I calculated the density and volume per atom of 10 crystals of three elements with PBE in VASP 6.6.1. The results are in the table.

| crystal | structure | density (g/cm³) | volume per atom (Å³) |
|---|---|---|---|
| HfGeF | P4/nmm | 8.4 | 17.70 |
| ZrNbTe3 | P2_1/m | 7.2 | 26.32 |
| ZnBe2Se3 | P6_3/mmc | 5.3 | 16.58 |
| GaCuSe2 | I-42d | 5.3 | 22.72 |
| Ga5InP6 | P4/mmm | 5.0 | 17.96 |
| KNd2Sb3 | I4/mmm | 4.5 | 42.50 |
| Li2ZnO2 | P-1 | 4.1 | 8.97 |
| KFeO2 | P-3m1 | 4.1 | 12.99 |
| Mg3CdS4 | Pm-3m | 3.5 | 18.75 |
| Si3GeO8 | P-4m2 | 2.2 | 18.20 |

The volume per atom ranges from 8.97 Å³ for Li2ZnO2 to 42.50 Å³ for KNd2Sb3. In this table the density and the volume per atom show no clear relation. Density follows from two numbers, the mean atomic mass and the volume per atom. Mass in u divided by volume in Å³, times 1.6605, gives g/cm³.